Here the calculated density of states near the Fermi level and net spin moment per atom are shown for 14 crystals of four elements. The values come from PBE calculations carried out in CP2K. The crystal structures used here were relaxed beforehand with PBEsol.

| crystal | structure | DOS within 0.2 eV of the Fermi level (states/eV per atom) | net moment per atom (μB) |
|---|---|---|---|
| MnFeCo2Ni4 | P-4m2 | 0.889 | 1.404 |
| Mn2AgPdAs2 | P-4m2 | 0.517 | 1.386 |
| InFe2Co4Si | R-3m | 0.417 | 1.343 |
| VMn2FeO6 | P4/mmm | 0.285 | 1.258 |
| SrMn2PbO6 | Fm-3m | 0.186 | 0.600 |
| ZrHfCr2N4 | Pmm2 | 0.445 | 0.456 |
| RuPbSeO3 | Amm2 | 0.552 | 0.213 |
| La2ScVO6 | P4/mmm | 0.275 | 0.199 |
| Ba2VSiS6 | P-3m1 | 0.363 | 0.100 |
| Mn2FeAuO6 | R3 | 0.310 | 0.100 |
| Ta2Cr3CN4 | Amm2 | 0.390 | 0.090 |
| Sr2TiVO6 | P4/mmm | 0.228 | 0.083 |
| Sr2TiRuO6 | P4/mmm | 0.362 | 0.000 |
| CrIn2FeCu4 | R-3m | 1.800 | 0.000 |

Knowing the density of states near the Fermi level of a crystal in this set says little about its net spin moment per atom. Among the crystals, 5 contain manganese. Their mean net spin moment per atom is 0.950 μB, compared with 0.276 μB for the remaining ones.